### Crystals that contain yttrium: effective hole mass and band gap

Here we have calculated the effective hole mass and band gap for 20 crystals that contain yttrium, using PBE as the method and CP2K 2026.2 as the program, and collected the results in a table. The mean atomic mass in the table is not a result of the calculations. It follows directly from the chemical formula.

| crystal | structure | hole mass (mₑ) | band gap (eV) | mean atomic mass (u) |
|---|---|---|---|---|
| YScB2O6 | R-3 | 1.67 | 4.48 | 25 |
| Y2O3 | P-3m1 | 0.90 | 4.13 | 45 |
| LuYTa2O8 | C2 | 1.89 | 4.02 | 63 |
| Y2Ti2O7 | C2/m | 1.98 | 3.79 | 35 |
| Y2C2N4O | C2/c | 1.58 | 3.47 | 30 |
| Y3Al2GaO9 | P-3m1 | 0.76 | 2.81 | 36 |
| KYZr2O6 | P4/mmm | 1.60 | 2.69 | 41 |
| YScAl8In2N12 | Cm | 1.52 | 2.53 | 31 |
| Y2Al3BN6 | P3m1 | 1.06 | 1.98 | 29 |
| Lu2YBi3O9 | P31m | 0.52 | 1.93 | 81 |
| YGaN2 | R-3m | 0.66 | 1.60 | 47 |
| YScGaInN4 | Pmm2 | 0.65 | 1.58 | 47 |
| YAl3N4 | C2/m | 0.54 | 1.45 | 28 |
| YAl2InN4 | P2/m | 0.58 | 1.20 | 39 |
| YInN2 | I4_1/amd | 0.63 | 1.12 | 58 |
| YScAl2N4 | Cmmm | 0.27 | 0.83 | 30 |
| Y2GaN3 | I4/mmm | 0.36 | 0.75 | 48 |
| YSc2InN4 | Pmm2 | 0.37 | 0.74 | 44 |
| YScInN3 | I4mm | 0.37 | 0.66 | 48 |
| Y9Sc2InN12 | C2/m | 0.44 | 0.50 | 49 |

As a rule of thumb for this table, a larger effective hole mass mostly comes with a larger band gap, even if not every pair of crystals follows it. The comparison of KYZr2O6 with Y2O3 goes against the trend. Although KYZr2O6 has the larger effective hole mass of the two, 1.60 mₑ rather than 0.90 mₑ, its band gap is smaller: 2.69 eV against 4.13 eV. Among the crystals listed, 8 contain oxygen. Their band gap averages 3.42 eV, compared with 1.25 eV for the others. If we sort the table by band gap, YScB2O6 comes out on top with 4.48 eV, and Y9Sc2InN12 sits at the bottom with 0.50 eV.